We report here the density of states near the Fermi level and volume per atom of 12 crystals of space group I4/mmm, as calculated at the rev-vdW-DF2 level in VASP. The mean atomic mass is not a calculated quantity but follows directly from the chemical formula.

\begin{tabular}{lrrr}
\hline
crystal & DOS within 0.2 eV of the Fermi level (states/eV per atom) & volume per atom (Å³) & mean atomic mass (u) \\
\hline
PdPb2 & 0.601 & 24.453 & 173.61 \\
LiCd2P2 & 0.388 & 21.044 & 58.74 \\
Cd2Pd & 0.361 & 18.465 & 110.41 \\
TlNi2S2 & 0.936 & 17.969 & 77.18 \\
NiPb2N2 & 0.695 & 17.427 & 100.22 \\
Pt2Ge & 0.280 & 16.928 & 154.26 \\
Pt2Si & 0.252 & 15.633 & 139.41 \\
Cd2CuCl2O2 & 0.170 & 15.280 & 55.89 \\
WGe2 & 0.297 & 15.254 & 109.70 \\
WSi2 & 0.088 & 13.621 & 80.00 \\
Ti2CO2 & 0.139 & 12.624 & 27.95 \\
Ti3CN2 & 0.358 & 9.653 & 30.60 \\
\hline
\end{tabular}

Broadly speaking, the volume per atom follows the density of states near the Fermi level: where one is higher, the other is usually larger. Ti3CN2 and Cd2CuCl2O2 depart from this pattern: with 0.358 states/eV per atom against 0.170 states/eV per atom, Ti3CN2 has the higher density of states near the Fermi level, yet its volume per atom of 9.653 Å³ is smaller than the 15.280 Å³ found for Cd2CuCl2O2. Another departure from the tendency concerns TlNi2S2 and PdPb2, with density of states near the Fermi level values of 0.936 states/eV per atom and 0.601 states/eV per atom and volume per atom values of 17.969 Å³ and 24.453 Å³, respectively, so that the higher density of states near the Fermi level is here accompanied by the smaller volume per atom.